The table below lists the density, Debye temperature, elastic constant C11 and mean nearest-neighbour distance of 11 crystals of three elements. All values were calculated with MACE-MPA-0 in MACE 0.3.16.

```
crystal,structure,density (g/cm³),elastic Debye temperature (K),C11 (GPa),mean nearest-neighbour distance (Å)
TiAlRh,P3m1,6.50,295,155.85,2.605
Li2LaGa,Heusler,4.56,298,88.62,2.975
Si9Sn2C,P3,3.40,364,103.93,2.233
TaVSi2,R-3m,7.93,383,219.12,2.435
PbZrO3,cubic perovskite,7.73,417,296.25,2.278
Cr3InN,Pm-3m,7.79,423,203.22,2.128
CoRu2Mo,P-6m2,10.92,437,427.44,2.600
TiAlNi4,F-43m,6.95,455,230.62,2.488
TiAl6Co,P-6m2,3.60,504,189.60,2.498
Cr2AlCo,F-43m,6.62,512,226.86,2.491
VWN2,P-6m2,11.68,574,578.26,2.114
```

Of all the crystals in the table, VWN2 has the highest elastic constant C11, 578.26 GPa, and Li2LaGa has the lowest, 88.62 GPa. Crystals with a higher elastic constant C11 mostly have a higher density as well. The trend is not followed by PbZrO3 and TaVSi2. The elastic constant C11 of PbZrO3 is higher (296.25 GPa, against 219.12 GPa for TaVSi2), while the density of PbZrO3, at 7.73 g/cm³, is lower than the 7.93 g/cm³ of TaVSi2.